What you see in the table are the volume per atom and density of 14 crystals that contain tin, calculated with r2SCAN using the unnamed code. The mean atomic mass is not a calculated result. It follows directly from the formula.

```
crystal,structure,mean atomic mass (u),volume per atom (Å³),density (g/cm³)
SnSiO4,P-6m2,35.13,22.2,2.6
Ti6AlSnC2,Fm-3m,45.69,14.8,5.1
V12Al3Sn,Fm-3,50.68,14.1,6.0
MgCdSn2P4,I-4,62.25,25.3,4.1
Si6GeSn5,P31m,69.56,26.1,4.4
SnSeS,P4/mbm,76.58,24.2,5.2
Ge3Sn3As8,R3,83.81,25.4,5.5
SnSe,CsCl type,98.84,24.7,6.7
NiSnSb,half-Heusler,99.72,20.9,7.9
AgSn,NiAs type,113.29,23.1,8.1
Si3Sn2Pb3,Pm,117.91,30.8,6.4
Sn6Te5Se,C2/m,119.10,31.4,6.3
Cs2SnI6,Fm-3m,127.33,46.1,4.6
BeSnPb2Te4,P2/m,131.57,30.3,7.2
```

If you scan the volume per atom column, the top value belongs to Cs2SnI6 with 46.1 Å³ and the bottom value to V12Al3Sn with 14.1 Å³. As a rough pattern, crystals with a larger volume per atom also tend to have a higher mean atomic mass, though not every pair follows it. MgCdSn2P4 and NiSnSb go against the trend. MgCdSn2P4 has the larger volume per atom of the two (25.3 Å³ versus 20.9 Å³), but its mean atomic mass of 62.25 u is lower than the 99.72 u we get for NiSnSb.